Calculated values of distance to the site's neighbours and change in volume per atom are given for 11 point defects in crystals that contain indium. All calculations were carried out in VASP at the PBEsol level.

| crystal | crystal structure | defect | mean distance to neighbours (Å) | change in volume (%) |
|---|---|---|---|---|
| GaIn2P3 | P3m1 | Ge-doped, +0.5% biaxial strain in the (0001) plane, cell of 24 atoms | 2.4000 | -0.90 |
| GaIn2N3 | P3m1 | Zn-doped, cell of 24 atoms | 2.0259 | -2.50 |
| AlGa2In3N6 | P3m1 | 16.7% Zn | 2.0128 | -2.49 |
| SrInSn | P6_3/mmc | 25% Hg | 3.1133 | -0.31 |
| InN | zinc blende | Fe-doped, cell of 32 atoms | 1.9690 | -1.87 |
| AlInO3 | R32 | 16.7% N | 2.0621 | 1.70 |
| In2SbAs | P-4m2 | 12.5% Zn | 2.5591 | -3.45 |
| InAs | wurtzite | O-doped, cell of 36 atoms | 2.3212 | -2.50 |
| In2AsP | P-4m2 | 12.5% Cd | 2.5642 | -0.57 |
| ZrInFeCo | F-43m | 12.5% Ta | 2.6061 | -0.73 |
| InBSbN | P3m1 | Si-doped, cell of 36 atoms | 1.7648 | 2.77 |

When the crystals are ordered by distance to the site's neighbours, the values of the change in volume per atom show no clear trend. The 4 crystals that contain nitrogen have a mean distance to the site's neighbours of 1.9431 Å, the remaining ones a mean of 2.5180 Å. The largest distance to the site's neighbours in the table is found for SrInSn with 25% Hg (3.1133 Å), the smallest for Si-doped InBSbN (1.7648 Å).